For 9 crystals of two elements, we calculated the maximum zone-centre phonon frequency without LO shift and band gap with rVV10 in the unnamed code, and the results are collected in the table below.

```json
[
  {"crystal": "PbSe", "structure": "P4/nmm", "max. phonon at Γ, no LO shift (cm⁻¹)": 101.1, "band gap (eV)": 0.162},
  {"crystal": "CoI2", "structure": "CdI2 type", "max. phonon at Γ, no LO shift (cm⁻¹)": 137.3, "band gap (eV)": 0.000},
  {"crystal": "PtSe2", "structure": "CdI2 type", "max. phonon at Γ, no LO shift (cm⁻¹)": 206.1, "band gap (eV)": 0.000},
  {"crystal": "ZrSe2", "structure": "P6_3/mmc", "max. phonon at Γ, no LO shift (cm⁻¹)": 247.7, "band gap (eV)": 0.000},
  {"crystal": "InS", "structure": "R3m", "max. phonon at Γ, no LO shift (cm⁻¹)": 276.7, "band gap (eV)": 0.355},
  {"crystal": "LiAu", "structure": "CsCl type", "max. phonon at Γ, no LO shift (cm⁻¹)": 306.1, "band gap (eV)": 0.000},
  {"crystal": "SnO2", "structure": "CdI2 type", "max. phonon at Γ, no LO shift (cm⁻¹)": 474.0, "band gap (eV)": 1.305},
  {"crystal": "Y2O3", "structure": "P-3m1", "max. phonon at Γ, no LO shift (cm⁻¹)": 490.6, "band gap (eV)": 4.091},
  {"crystal": "GeO2", "structure": "CdI2 type", "max. phonon at Γ, no LO shift (cm⁻¹)": 565.9, "band gap (eV)": 2.405}
]
```

A mean band gap of 2.600 eV is found for the 3 crystals that contain oxygen, and one of 0.086 eV for all others. With few exceptions, the band gap is larger where the maximum zone-centre phonon frequency without LO shift is higher. Exceptions do occur. ZrSe2 has a higher maximum zone-centre phonon frequency without LO shift than PbSe (247.7 cm⁻¹ against 101.1 cm⁻¹), yet its band gap is smaller (0.000 eV against 0.162 eV).